Calculated values (LDA, SIESTA 5.4.2) of the minimum direct gap and mean nearest-neighbour distance are tabulated for 7 sheets that contain platinum.

| crystal | form | minimum direct gap (eV) | mean nearest-neighbour distance (Å) |
|---|---|---|---|
| PtSnSe2S2 | single layer | 1.40 | 2.458 |
| Pt2SnSe3S3 | 2 layers | 0.99 | 2.440 |
| PtAsF | single layer | 2.03 | 2.315 |
| PtSeS | single layer | 1.62 | 2.414 |
| HfPtTe2Se2 | single layer | 0.66 | 2.598 |
| PtS2 | single layer | 1.92 | 2.376 |
| PtO2 | single layer | 2.18 | 2.016 |

A tendency is seen for the mean nearest-neighbour distance to be smaller in crystals whose minimum direct gap is larger. An exception is PtSnSe2S2: its minimum direct gap is larger than that of Pt2SnSe3S3 (1.40 eV against 0.99 eV), yet its mean nearest-neighbour distance is larger (2.458 Å against 2.440 Å). The mean nearest-neighbour distance ranges from 2.016 Å for PtO2 to 2.598 Å for HfPtTe2Se2.